## Calculated values of elastic constant C44, elastic constant C11 and elastic constant C12 across crystals that contain gallium

We compute the elastic constant C44, elastic constant C11 and elastic constant C12 of 8 crystals that contain gallium with SevenNet-l3i5, using SevenNet 0.13.0, and collect the results in the table below.

| crystal | C44 (GPa) | C11 (GPa) | C12 (GPa) |
|---|---|---|---|
| GaAlN2 (P4/mmm) | 205.41 | 485.65 | 58.98 |
| GaN (rock salt) | 166.08 | 272.29 | 177.76 |
| Y2ScGaN4 (I4/mmm) | 102.28 | 309.92 | 99.79 |
| TiAl2GaO6 (R3) | 84.34 | 369.64 | 179.97 |
| GaNiCuPd (F-43m) | 65.92 | 165.86 | 169.11 |
| GaTlCu2S4 (I-4) | 29.11 | 84.01 | 56.50 |
| AlGa3Sb2As2 (P-4m2) | 28.54 | 84.52 | 28.85 |
| SrAl2GaAs (P3m1) | 15.65 | 69.97 | 40.68 |

The elastic constant C11 ranges from 69.97 GPa for SrAl2GaAs to 485.65 GPa for GaAlN2. A higher elastic constant C44 mostly goes with a higher elastic constant C11 in this set. Compared with TiAl2GaO6, GaN has a higher elastic constant C44 (166.08 GPa against 84.34 GPa), yet a lower elastic constant C11 (272.29 GPa against 369.64 GPa), contrary to the trend.